# Computed defect formation energy and maximum shift of a host atom, point defects in crystals that contain gallium

The table lists the defect formation energy and maximum shift of a host atom of 8 point defects in crystals that contain gallium, calculated with PBEsol in the unnamed plane-wave code.

| crystal | crystal structure | defect | defect formation energy (eV) | max. shift of a host atom (Å) |
|---|---|---|---|---|
| AlGa2BAs4 | P3m1 | As vacancy (next to 3 B and 1 Ga), cell of 31 atoms | 1.47 | 1.121 |
| GaInS2 | Pmn2_1 | S vacancy (next to 1 Ga and 2 In), cell of 31 atoms | 2.23 | 0.382 |
| GaMo4Se4S4 | Cm | Ga interstitial, cell of 27 atoms | 1.87 | 0.333 |
| Al4GaSb5 | Imm2 | Sb-on-Ga antisite, cell of 50 atoms | 1.63 | 0.293 |
| Ba2GaSnP | P2_1/m | Ba vacancy (3-fold site), cell of 29 atoms | 4.27 | 0.224 |
| Ga2In4As3P3 | Cm | Ga-on-In antisite (site 4 of 4), cell of 36 atoms | -0.35 | 0.148 |
| AlGa2N3 | Imm2 | N vacancy (next to 1 Al and 3 Ga), cell of 29 atoms | 4.25 | 0.137 |
| AlGa5P3N3 | P3m1 | Ga-on-Al antisite, cell of 48 atoms | 1.48 | 0.053 |

The maximum shift of a host atom ranges from 0.053 Å for the Ga-on-Al antisite in AlGa5P3N3 to 1.121 Å for the As vacancy in AlGa2BAs4. Defect formation energy and maximum shift of a host atom do not appear to be linked in any clear way here.

The defects are neutral, and their energies are for atoms exchanged with the pure elements.